**Mean nearest-neighbour distance, work function and electron affinity of sheets that contain titanium: calculated values**

Scope: 6 sheets that contain titanium. Quantities: mean nearest-neighbour distance, work function and electron affinity. Method: PBEsol, run in GPAW.

<table>
<tr><th>crystal</th><th>mean nearest-neighbour distance (Å)</th><th>work function (eV)</th><th>electron affinity (eV)</th></tr>
<tr><td>TiSnS4</td><td>2.459</td><td>6.29</td><td>6.34</td></tr>
<tr><td>TiS2</td><td>2.405</td><td>5.74</td><td>6.10</td></tr>
<tr><td>Ti2SeS3</td><td>2.418</td><td>5.61</td><td>5.91</td></tr>
<tr><td>HfTiSe2S2</td><td>2.501</td><td>5.51</td><td>5.76</td></tr>
<tr><td>TiSe2</td><td>2.535</td><td>5.34</td><td>5.66</td></tr>
<tr><td>ZrHfTiSe6</td><td>2.586</td><td>5.27</td><td>5.28</td></tr>
</table>

The electron affinity and the work function give the same sequence of crystals, with no deviations. The electron affinity ranges from 5.28 eV for ZrHfTiSe6 to 6.34 eV for TiSnS4.